# Sheets that contain antimony compared by minimum direct gap, electron affinity and ionisation energy

This table covers 7 sheets that contain antimony. Its columns give the minimum direct gap, electron affinity and ionisation energy, computed with RPBE+D3 using GPAW 26.7.0. Before these calculations, the crystal structures had been relaxed. The method for that was PBE+D3(BJ).

| crystal | form | minimum direct gap (eV) | electron affinity (eV) | ionisation energy (eV) |
|---|---|---|---|---|
| Sb2Te3 | 3 layers | 0.28 | 4.2 | 4.5 |
| Sb2Se3 | 2 layers | 0.97 | 3.8 | 4.7 |
| BiSb3Te4Se2 | single layer | 1.08 | 3.9 | 4.7 |
| BiSbTe3 | single layer | 1.11 | 3.9 | 4.8 |
| BiSbS3 | single layer | 1.64 | 4.0 | 5.5 |
| Sb2S3 | 2 layers | 1.06 | 4.6 | 5.6 |
| SbBr3 | 2 layers | 2.45 | 3.8 | 6.2 |

SbBr3 has the largest minimum direct gap here, 2.45 eV. Sb2Te3 has the smallest, 0.28 eV. The ionisation energy and the minimum direct gap tend to move together. A higher ionisation energy usually comes with a larger minimum direct gap. There can be exceptions. Compare Sb2S3 with BiSbTe3. The ionisation energy is 5.6 eV for Sb2S3 and 4.8 eV for BiSbTe3. The minimum direct gap is 1.06 eV for Sb2S3 and 1.11 eV for BiSbTe3. So here the trend breaks, since the minimum direct gap of Sb2S3 is smaller.